**Table of surface energy and mean nearest-neighbour distance for films with (010) faces**

Calculations with CHGNet 0.3.0 in the chgnet package supply the surface energy and mean nearest-neighbour distance of the 11 films with (010) faces shown below.

```
crystal          crystal structure    film  surface energy (J/m²)  mean nearest-neighbour distance (Å)
WMo3Si8(010)                  Immm   3.9 Å                    0.9                                 2.51
Al2Fe3Si3(010)                 P-1  11.8 Å                    1.0                                 2.30
FeNiB2(010)                   Amm2   5.7 Å                    1.6                                 1.94
LaTaO4(010)                 Cmc2_1   7.3 Å                    0.6                                 2.03
YNi(010)                      Pnma   6.1 Å                    0.9                                 2.62
Ga(010)                       Cmce   7.7 Å                    0.2                                 2.63
MgV2O6(010)                   C2/m   5.2 Å                    0.2                                 1.75
Al6Sb3As2P(010)                 Cm  18.7 Å                    0.3                                 2.47
PtIrSiGe(010)               P2_1/m   5.4 Å                    0.9                                 2.42
AlCo(010)                     C2/m   3.9 Å                    1.7                                 2.40
Zn3SeS2(010)                  Imm2  11.6 Å                    0.4                                 2.34
```

The values of mean nearest-neighbour distance lie between 1.75 Å, found for MgV2O6(010), and 2.63 Å, found for Ga(010). For the crystals listed, knowledge of the mean nearest-neighbour distance gives little indication of the surface energy. With respect to mean nearest-neighbour distance, YNi(010) and Ga(010) are almost alike, at 2.62 Å and 2.63 Å. With respect to surface energy, they are not: 0.9 J/m² against 0.2 J/m².